## Computed defect formation energy and gap between filled and empty levels for point defects in crystals that contain zinc

The table lists 10 point defects in crystals that contain zinc with their defect formation energy and gap between filled and empty levels. All values were calculated with PBE in Quantum ESPRESSO 7.5.

```
crystal	crystal structure	defect	defect formation energy (eV)	gap between filled and empty levels (eV)
Mg2ZnCdO4	P4mm	Mg-on-Cd antisite, cell of 32 atoms	-3.811	0.4
Mg2ZnCdTe4	P3m1	Zn-on-Cd antisite, cell of 32 atoms	0.003	1.2
ZnCdHgTe3	Imm2	Zn-on-Cd antisite, cell of 30 atoms	0.004	0.1
ZnO	zinc blende	F interstitial, cell of 33 atoms	0.303	0.0
ZnGeP2	I-42d	P-on-Ge antisite, cell of 32 atoms	1.290	0.0
ZnGaTlO4	R3m	O vacancy (next to 1 Ga), cell of 27 atoms	2.306	0.8
Zn2Cd4SeS5	Cm	S vacancy (site 3 of 5), cell of 23 atoms	2.371	1.4
ZnCd3SeS3	P3m1	S vacancy (site 3 of 3), cell of 31 atoms	2.777	1.1
Zn2HgSn3P6	P-4m2	Sn vacancy (site 2 of 2), cell of 23 atoms	4.281	0.0
Mg2ZnO3	Immm	Zn vacancy, cell of 29 atoms	4.538	0.0
```

The highest defect formation energy belongs to the Zn vacancy in Mg2ZnO3, at 4.538 eV. The lowest belongs to the Mg-on-Cd antisite in Mg2ZnCdO4, at -3.811 eV. The data give no clear trend between the defect formation energy and the gap between filled and empty levels. The 5 crystals that contain cadmium have a mean defect formation energy of 0.269 eV. The others have a mean of 2.544 eV.

The defects are neutral. Their energies are for atoms exchanged with the pure elements.